The following values are calculated, not measured: minimum direct gap, ionisation energy and electron affinity for 6 films that contain hafnium, obtained with WC in SIESTA. The geometries used here come from an earlier relaxation with PBEsol.

| crystal | crystal structure | film | minimum direct gap (eV) | ionisation energy (eV) | electron affinity (eV) |
|---|---|---|---|---|---|
| HfO2(100) | Pca2_1 | 10.4 Å | 4.1 | 7.06 | 2.996 |
| ZrHfO4(110) | I4_1/a | 3.6 Å | 3.7 | 6.07 | 2.424 |
| HfTiO4(100) | C2/m | 15.2 Å | 2.5 | 5.75 | 3.575 |
| SrHf2PbO6(100) | I-42m | 8.6 Å | 2.9 | 5.56 | 2.654 |
| HfGeO4(001) | P2/c | 7.4 Å | 2.5 | 5.53 | 2.980 |
| BaLa2HfO6(001) | P2_1/c | 4.4 Å | 2.4 | 2.92 | 0.839 |

The ionisation energy and the minimum direct gap broadly rise together. Crystals with a higher ionisation energy mostly also have a larger minimum direct gap. An exception is HfTiO4(100): its ionisation energy (5.75 eV) is higher than that of SrHf2PbO6(100) (5.56 eV), yet its minimum direct gap (2.5 eV) is smaller than that of SrHf2PbO6(100) (2.9 eV). BaLa2HfO6(001) shows the smallest minimum direct gap (2.4 eV), and HfO2(100) the largest (4.1 eV).